**Table of computed formation energies for crystals of space group I4/mmm that contain oxygen**

We compute the formation energies of 9 crystals of space group I4/mmm that contain oxygen with PBEsol, using Quantum ESPRESSO, and collect the results in the table below. We derive the mean atomic mass from each formula, independently of the calculations.

```
crystal        formation energy (eV/atom)  mean atomic mass (u)
Ag4I2O                            -0.1423                100.18
Sn5Se4O                           -0.4525                 92.54
K3W2Br10O                         -1.2220                 81.25
Y2AuO4                            -2.4838                 62.68
Ba4Zr2SnPbO12                     -2.7222                 62.48
Sr2Cu3I2O4                        -1.3906                 62.15
ZrHf2O6                           -3.5535                 60.47
Hf3Ti2O10                         -3.2759                 52.75
Na2Li2I2O                         -1.4446                 47.09
```

A higher mean atomic mass mostly goes with a higher formation energy in this set. The trend does not hold for Y2AuO4 and Sr2Cu3I2O4. Although the mean atomic mass of Y2AuO4 is higher (62.68 u against 62.15 u), its formation energy is lower (-2.4838 eV/atom against -1.3906 eV/atom). Ag4I2O has the highest formation energy in the table (-0.1423 eV/atom), and ZrHf2O6 has the lowest formation energy (-3.5535 eV/atom).